**Calculated formation energy, density and volume per atom of crystals of space group P4/mmm that contain carbon**

Using the unnamed code at the LDA level, we calculated the formation energy, density and volume per atom of 9 crystals of space group P4/mmm that contain carbon. The results are tabulated below. The mean atomic mass column is taken from the formula rather than from the calculations.

| crystal | mean atomic mass (u) | formation energy (eV/atom) | density (g/cm³) | volume per atom (Å³) |
|---|---|---|---|---|
| CoIr3C | 129.5 | 0.51 | 17.93 | 11.99 |
| Hf2CN | 95.7 | -1.62 | 13.76 | 11.55 |
| Ni7CuC2 | 49.8 | 0.24 | 8.44 | 9.80 |
| Ti2Fe4SnC | 56.2 | 0.07 | 8.40 | 11.11 |
| Fe7CuC2 | 47.8 | 0.15 | 7.99 | 9.94 |
| Zr2CN | 52.1 | -1.59 | 7.19 | 12.04 |
| Zn7CuC2 | 54.5 | 0.61 | 7.00 | 12.93 |
| TiNbC2 | 41.2 | -0.81 | 6.64 | 10.30 |
| Ti2CN | 30.4 | -1.59 | 5.40 | 9.35 |

There is a broad tendency for a larger volume per atom to go with a higher mean atomic mass. Compare Zr2CN with Hf2CN: the former has the larger volume per atom, at 12.04 Å³ against 11.55 Å³, but its mean atomic mass of 52.1 u is lower than the 95.7 u of Hf2CN. The volume per atom ranges from 9.35 Å³ for Ti2CN to 12.93 Å³ for Zn7CuC2. Averaged over the 3 crystals that contain titanium, the volume per atom is 10.25 Å³. The remaining crystals average 11.38 Å³.